**Crystals of space group Cm and their calculated volume per atom and density**

Calculated values of the volume per atom and density are reported here for 9 crystals of space group Cm. All calculations used r2SCAN as implemented in GPAW.

```
crystal     volume per atom (Å³)  density (g/cm³)
Ga4GeSb2Te                 27.73            5.410
GaIn3As4                   26.95            5.498
GeSn                       28.87            5.503
TaSi3C4                    10.85            5.994
HfTiTa2Si8                 15.10            7.451
TaNb3VN5                   10.41            9.262
V2W2B3C                     9.53           11.193
Pt3IrSi4                   14.88           12.409
Ta5NbN6                    11.38           13.158
```

Crystals with a larger volume per atom tend to have a lower density. The tendency does not hold for Pt3IrSi4 and TaSi3C4. Although Pt3IrSi4 has a larger volume per atom (14.88 Å³, against 10.85 Å³ for TaSi3C4), its density of 12.409 g/cm³ is higher than the 5.994 g/cm³ of TaSi3C4. The atoms of Pt3IrSi4 are heavier on average than those of TaSi3C4, at 111.2 u against 39.2 u. This accounts for the greater density of Pt3IrSi4, even though each of its atoms occupies more volume. The volume per atom ranges from 9.53 Å³ for V2W2B3C to 28.87 Å³ for GeSn. Separating the table into the 4 crystals that contain tantalum and the rest gives mean values of volume per atom of 11.94 Å³ and 21.59 Å³, respectively. HfTiTa2Si8 (volume per atom 15.10 Å³, density 7.451 g/cm³) and Pt3IrSi4 (volume per atom 14.88 Å³, density 12.409 g/cm³) are nearly matched in the first property and distinct in the second.

The calculations say nothing about whether each of these crystals can be produced. A number of them exist on paper only.